## The transverse speed of sound and density of crystals that contain iridium

Calculations with r2SCAN in the unnamed code have given us the transverse speed of sound and density of 8 crystals that contain iridium, which are set out in the table below.

\begin{tabular}{lrrr}
\hline
crystal & structure & transverse speed of sound (km/s) & density (g/cm³) \\
\hline
IrRuO4 & I4\_1md & 3.384 & 9.4 \\
ThIr2 & cubic Laves & 2.112 & 18.1 \\
CuIr3 & P-6m2 & 2.591 & 19.4 \\
NbIr3 & Cu3Au type & 3.421 & 18.8 \\
PtIr3 & Cu3Au type & 2.881 & 22.2 \\
CuIr & Pmmn & 2.373 & 16.1 \\
CuIrWMo & Pmm2 & 2.676 & 15.6 \\
CuIr & WC type & 2.385 & 16.1 \\
\hline
\end{tabular}

The density ranges from 9.4 g/cm³ for IrRuO4 up to 22.2 g/cm³ for PtIr3. Within this set, the transverse speed of sound does not follow the density in any recognisable way.